### Elastic constant C44 and density of states near the Fermi level of elemental crystals

Here we look at 7 elemental crystals. The table shows their elastic constant C44 and density of states near the Fermi level. We calculated these values with r2SCAN+D3(BJ), using VASP 6.6.1.

| crystal | structure | C44 (GPa) | DOS within 0.2 eV of the Fermi level (states/eV per atom) |
|---|---|---|---|
| K | bcc | 2.8 | 0.7 |
| Al | hcp | 22.9 | 0.4 |
| Al | fcc | 53.9 | 0.3 |
| Ag | bcc | 63.8 | 0.3 |
| Au | fcc | 32.0 | 0.3 |
| Ag | fcc | 52.2 | 0.3 |
| Be | hcp | 180.2 | 0.1 |

A pattern appears when we sort by density of states near the Fermi level. As the density of states near the Fermi level becomes higher, the elastic constant C44 mostly becomes lower. Some crystals may break the pattern. Which crystal has the highest elastic constant C44? The answer is Be, with 180.2 GPa. The lowest elastic constant C44 is found for K, with 2.8 GPa.